**Summary of band gaps for crystals that contain phosphorus**

The following table gives band gaps for 8 crystals that contain phosphorus. These are calculated values, obtained with VASP at the r2SCAN level. The crystal structures were relaxed beforehand with PBE. Mean atomic mass is included for reference. It is set by the formula and is not a calculated quantity.

```
crystal    structure  band gap (eV)  mean atomic mass (u)
Al6As3P2N       P31m          1.188                  38.6
Ga6BiPO14        R3m          1.181                  40.1
Al5As4P          R3m          1.771                  46.6
ZnNiPCl        I-4m2          0.000                  47.6
GaInAsP         P3m1          0.508                  72.6
Ga4SbAs2P         Pm          0.357                  72.7
YPbPS         P4/mmm          0.000                  89.8
Ba2AgAuP2      P-6m2          0.000                 106.9
```

Splitting the table, the 4 crystals that contain arsenic give a mean band gap of 0.956 eV and the others 0.295 eV. The data suggest that the mean atomic mass is generally lower for crystals with a larger band gap. This does not hold for every pair. Ga4SbAs2P has the larger band gap (0.357 eV against 0.000 eV for ZnNiPCl), yet its mean atomic mass is higher: 72.7 u against 47.6 u.